Computed band gaps for crystals that contain lithium

This table covers 7 crystals that contain lithium. Its columns give the band gaps, computed with PBEsol+D3 using PySCF. The atoms were not relaxed in these runs. That step had been done before, with r2SCAN. The mean atomic mass needs no calculation of this kind. You can read it off the formula.

| crystal | structure | band gap (eV) | mean atomic mass (u) |
|---|---|---|---|
| LiF | rock salt | 9.1 | 13.0 |
| Li4ClF3 | Pm-3m | 7.4 | 15.0 |
| Li2ClF | P4/mmm | 6.6 | 17.1 |
| Li4Cl3F | Pm-3m | 5.9 | 19.1 |
| CaLiN | Pnma | 1.4 | 20.3 |
| LiCl | rock salt | 6.1 | 21.2 |
| Li3Sb | Fm-3m | 0.6 | 35.6 |

LiF has the largest band gap here, 9.1 eV. Li3Sb has the smallest, 0.6 eV. Now compare the mean atomic mass with the band gap. Crystals whose mean atomic mass is higher mostly have a smaller band gap. This is a tendency, not a strict rule. LiCl and Li4Cl3F break the pattern. The mean atomic mass of LiCl is higher: 21.2 u against 19.1 u. But its band gap is larger: 6.1 eV against 5.9 eV. Take the 4 crystals that contain fluorine as one group. Their band gap averages 7.2 eV. Everything else averages 2.7 eV.

PBEsol+D3 usually underestimates band gaps compared with measurements.